Band gap, electron affinity and ionisation energy of films with (010) faces

The table lists the calculated band gap, electron affinity and ionisation energy of 8 films with (010) faces, obtained with PBE in CP2K. Structures had previously been relaxed with r2SCAN.

```
crystal         crystal structure    film  band gap (eV)  electron affinity (eV)  ionisation energy (eV)
Ga2InAs3(010)              Cmc2_1   7.1 Å            1.1                    3.87                   4.955
PbSO3(010)                 P2_1/m   8.0 Å            2.6                    3.33                   5.913
ScAlIn2N4(010)                 Cm   8.5 Å            1.2                    3.64                   4.827
LaLuO3(010)                P2_1/m   5.6 Å            2.3                    1.33                   3.661
Au2O3(010)                   Fdd2   9.6 Å            0.3                    6.31                   6.586
TiGeO4(010)                  Cmmm   6.5 Å            1.8                    6.00                   7.770
GaAlAs2(010)                   Cm  10.0 Å            1.4                    3.88                   5.313
YNbO4(010)                   Imm2   9.9 Å            3.4                    3.22                   6.646
```

YNbO4(010) has the largest band gap in the table, at 3.4 eV, and Au2O3(010) the smallest, at 0.3 eV. Crystals with a larger electron affinity generally have a smaller band gap. The tendency does not hold for TiGeO4(010) and Ga2InAs3(010): the electron affinity of TiGeO4(010) is larger (6.00 eV against 3.87 eV), while its band gap is larger (1.8 eV against 1.1 eV). The band gap averages 2.1 eV among the 5 crystals that contain oxygen and 1.2 eV among the rest.